# Calculated mean nearest-neighbour distance and elastic constant C33 of crystals of space group I4mm

The table brings together 15 crystals of space group I4mm and their mean nearest-neighbour distance and elastic constant C33, every figure the result of a calculation with MACE-MPA-0, run in MACE.

| crystal | mean nearest-neighbour distance (Å) | C33 (GPa) |
|---|---|---|
| CoNiIrSi6 | 2.35 | 232.6 |
| NiCuRu | 2.54 | 254.9 |
| WSiGe | 2.62 | 409.3 |
| Hf2Ta3Nb2C7 | 2.23 | 687.0 |
| HfNb2CN2 | 2.19 | 519.7 |
| TiCu2AgMo | 2.71 | 151.2 |
| HfVCrN3 | 2.01 | 308.1 |
| ZrTi3VN5 | 2.07 | 415.0 |
| Pd4SiGe3 | 2.54 | 240.4 |
| InCu2Au2Bi | 2.74 | 104.4 |
| NiPt3Si4 | 2.40 | 432.9 |
| Ba2Ca2BiSbS | 3.04 | 64.3 |
| HfTiNbN3 | 2.16 | 379.3 |
| YScInN3 | 2.27 | 160.9 |
| LaInRh2Sb | 2.76 | 108.0 |

As a loose trend, the elastic constant C33 is lower in those crystals whose mean nearest-neighbour distance is larger. The trend is not without exceptions. The mean nearest-neighbour distance of WSiGe is larger than that of YScInN3, 2.62 Å compared with 2.27 Å, but the elastic constant C33 of WSiGe is higher: 409.3 GPa against 160.9 GPa.

With a mean nearest-neighbour distance of 2.23 Å, Hf2Ta3Nb2C7 nearly matches YScInN3 at 2.27 Å, yet the two part company on elastic constant C33, with 687.0 GPa and 160.9 GPa. Ba2Ca2BiSbS has the largest mean nearest-neighbour distance in the table, 3.04 Å, and HfVCrN3 the smallest mean nearest-neighbour distance, 2.01 Å.

It is worth remembering that such calculations say nothing about whether every one of these crystals can be synthesised. Some are known only as predictions.